Computed transverse speed of sound, elastic constant C44, maximum zone-centre phonon frequency without LO shift and Poisson's ratio across crystals of three elements

The table below lists the calculated transverse speed of sound, elastic constant C44, maximum zone-centre phonon frequency without LO shift and Poisson's ratio of 10 crystals of three elements. All values were obtained with PBE in SIESTA.

```
crystal,transverse speed of sound (km/s),C44 (GPa),"max. phonon at Γ, no LO shift (cm⁻¹)",Poisson's ratio
GaCuO2 (P6_3/mmc),2.99,23.19,723,0.3420
TaNbN2 (P-6),4.03,178.80,668,0.2513
BaTaO3 (cubic perovskite),3.27,77.94,536,0.2767
LiMg2Pt (Heusler),2.41,55.74,381,0.2845
Li2MgSn (P4/mmm),2.52,37.93,348,0.2252
Li2LaIn (Heusler),2.43,31.63,329,0.2150
Zn2TeSe (P-4m2),2.05,28.14,211,0.3060
CoRu2W (P4/mmm),3.45,217.97,211,0.2746
ZnHgSe2 (P3m1),1.58,15.10,201,0.3560
CdHg4Te5 (I-4m2),1.43,20.57,150,0.3283
```

Of all entries, CdHg4Te5 shows the lowest maximum zone-centre phonon frequency without LO shift, 150 cm⁻¹, and GaCuO2 the highest, 723 cm⁻¹. There is a general tendency for the transverse speed of sound to be higher in crystals whose maximum zone-centre phonon frequency without LO shift is higher. Not every pair follows the rule. For LiMg2Pt the maximum zone-centre phonon frequency without LO shift is 381 cm⁻¹ and for CoRu2W it is 211 cm⁻¹, yet the transverse speed of sound of LiMg2Pt (2.41 km/s) is lower than that of CoRu2W (3.45 km/s).